Computed values of band gap and formation energy across crystals of space group Pm

For 8 crystals of space group Pm, the band gap and formation energy were calculated with PBEsol using ABINIT. The results are collected in the following table. Mean atomic masses are included for reference. They follow from the formula and are not outputs of the calculations.

```
crystal      band gap (eV)  mean atomic mass (u)  formation energy (eV/atom)
Cs4Hg2TeS3             1.7                115.66                       −0.84
AlGaIn6P8              0.7                 64.59                       −0.25
RbNaH2O2               2.6                 23.75                       −1.30
Hg6Sn2TeSe7            0.0                132.58                       −0.22
Mg4Se3S                2.7                 45.77                       −1.26
BaCaHf2O6              3.5                 63.04                       −3.39
NaNbO3                 2.0                 32.78                       −2.55
Ti3MoSi3Ge             0.0                 49.55                       −0.48
```

There is a general tendency for the formation energy to be lower in crystals with a larger band gap. Not every pair follows the trend, however. Mg4Se3S has a larger band gap than NaNbO3, with 2.7 eV compared with 2.0 eV, but its formation energy of −1.26 eV/atom is higher than the −2.55 eV/atom of NaNbO3. At the two ends of the range in formation energy are BaCaHf2O6, with −3.39 eV/atom, and Hg6Sn2TeSe7, with −0.22 eV/atom. The 3 crystals that contain oxygen have a mean formation energy of −2.41 eV/atom, compared with −0.61 eV/atom for the remaining ones.